The following table summarises mean nearest-neighbour distance and band gap for 7 single layers. The values were computed in SIESTA at the PBE+D3 level.

| crystal | mean nearest-neighbour distance (Å) | band gap (eV) |
|---|---|---|
| MgCdBr4 | 2.732 | 3.593 |
| CdBiClO2 | 2.268 | 3.151 |
| CdIBr | 2.904 | 2.650 |
| GaInTe2 | 2.719 | 1.288 |
| BiSbTe2Se | 3.015 | 0.851 |
| Sb2TeSe2 | 2.801 | 0.801 |
| ZnIn2S4 | 2.454 | 0.000 |

No consistent tendency linking the mean nearest-neighbour distance to the band gap is observed in the table. A similar mean nearest-neighbour distance does not imply a similar band gap: MgCdBr4 and GaInTe2, with 2.732 Å and 2.719 Å, have a band gap of 3.593 eV and 1.288 eV, respectively.